Listed here are 9 crystals that contain nickel with their densities of states near the Fermi level, calculated with HSE06 in the unnamed plane-wave code. Structural relaxation had been done with r2SCAN before these calculations. Unlike the other columns, the mean atomic mass comes from the formula, not from the calculations.

```
crystal,structure,DOS within 0.2 eV of the Fermi level (states/eV per atom),mean atomic mass (u)
Nb2Ni,I4/mcm,0.867,82
NiRu2,P-62m,0.856,87
Ni3AuSn2,P6/mmm,0.407,102
In3CoNi2,Cmmm,0.370,87
Ni5SiAs,P4/mmm,0.370,57
Ni3CuSn2,P6/mmm,0.316,80
Al4Ni5Cu,P4/mmm,0.308,46
AlGaNi2,P4/mmm,0.295,54
Ni2Ge,P-62m,0.214,63
```

The highest density of states near the Fermi level in the table is that of Nb2Ni, 0.867 states/eV per atom. The lowest is that of Ni2Ge, 0.214 states/eV per atom. The density of states near the Fermi level and the mean atomic mass tend to rise together. An exception is Nb2Ni. Its density of states near the Fermi level is higher than that of Ni3AuSn2 (0.867 states/eV per atom against 0.407 states/eV per atom), but its mean atomic mass is lower: 82 u against 102 u.